Computed elastic constant C13, mean nearest-neighbour distance and longitudinal speed of sound of crystals of space group I-4m2

I computed elastic constant C13, mean nearest-neighbour distance and longitudinal speed of sound for 9 crystals of space group I-4m2 with PET-OMat-S, using UPET 0.3.1. The results are in the table.

| crystal | C13 (GPa) | mean nearest-neighbour distance (Å) | longitudinal speed of sound (km/s) |
|---|---|---|---|
| TiSiO4 | 147.6 | 1.81 | 9.27 |
| ZrSi2C3 | 121.5 | 1.96 | 7.90 |
| TaSi2BiO8 | 126.3 | 1.75 | 6.52 |
| In3AsP2 | 41.2 | 2.60 | 4.37 |
| Cs2RbGa9 | 13.8 | 2.87 | 3.36 |
| Sc2AgAsSe2 | 45.2 | 2.62 | 3.67 |
| Al5In2N7 | 135.1 | 1.95 | 8.00 |
| Hf4CN2 | 113.3 | 2.24 | 5.47 |
| TiNiRuSi2 | 137.1 | 2.42 | 6.40 |

Where the elastic constant C13 is higher, the longitudinal speed of sound is mostly higher as well. One exception: TiNiRuSi2 has a higher elastic constant C13 than ZrSi2C3, 137.1 GPa against 121.5 GPa, but its longitudinal speed of sound is lower, 6.40 km/s against 7.90 km/s. The 4 crystals that contain silicon have a mean elastic constant C13 of 133.1 GPa. The others average 69.7 GPa. These results say nothing about whether each crystal can actually be made, and some have never left paper.